### Table of change in volume per atom and distance to the site's neighbours for vanadium-doped crystals

Ran 20 vanadium-doped crystals in SevenNet with SevenNet-l3i5+D3(BJ). The table lists the resulting change in volume per atom and distance to the site's neighbours.

```
crystal    crystal structure                                                             defect  change in volume (%)  mean distance to neighbours (Å)
TiSnSeS3                P3m1                                          V-doped, cell of 24 atoms                  -4.1                             2.41
PtSnSeS3                  Pm                                          V-doped, cell of 24 atoms                  -3.7                             2.41
ZrHfSe2S2              P-3m1                                          V-doped, cell of 24 atoms                  -3.0                             2.46
Hf2Se3S                 P3m1                                          V-doped, cell of 24 atoms                  -2.7                             2.51
Hf2SiSnO8              I-4m2                                          V-doped, cell of 24 atoms                  -2.3                             1.94
CrO3                    Ama2                                          V-doped, cell of 32 atoms                  -2.0                             1.76
SrHfO3                I4/mcm                                          V-doped, cell of 40 atoms                  -1.6                             1.99
HfTiS4                  P3m1                                          V-doped, cell of 24 atoms                  -0.9                             2.42
La2O3                  P-3m1                                          V-doped, cell of 45 atoms                  -0.9                             2.51
Li2ZrTeO6                 R3                                          V-doped, cell of 40 atoms                  -0.9                             1.91
TiSnO4                  Cmmm                                          V-doped, cell of 24 atoms                  -0.4                             1.98
Mo2TeSe3              Pmn2_1                                          V-doped, cell of 24 atoms                  -0.4                             2.57
GaCuSe2                I-42d                                          V-doped, cell of 32 atoms                  -0.3                             2.38
BaTiO3                   R3m  V-doped, +1% biaxial strain in the (0001) plane, cell of 35 atoms                  -0.3                             1.89
MoSeS                     Cm                                          V-doped, cell of 24 atoms                  -0.2                             2.43
W3MoS8                 P-6m2                                          V-doped, cell of 48 atoms                  -0.2                             2.35
WMoSe4                 P-3m1                                          V-doped, cell of 36 atoms                  -0.2                             2.47
WMoTeS3                 P3m1                                          V-doped, cell of 24 atoms                   0.3                             2.51
SrTiGeO5              P2_1/c                                          V-doped, cell of 32 atoms                   0.8                             1.81
GeS2                P4_2/nmc                                          V-doped, cell of 24 atoms                   1.2                             2.21
```

V-doped Mo2TeSe3 has the largest distance to the site's neighbours in the table, 2.57 Å. V-doped CrO3 has the smallest, 1.76 Å. No clear link between distance to the site's neighbours and change in volume per atom in this table. The 8 crystals that contain oxygen average 1.97 Å in distance to the site's neighbours. The others average 2.43 Å.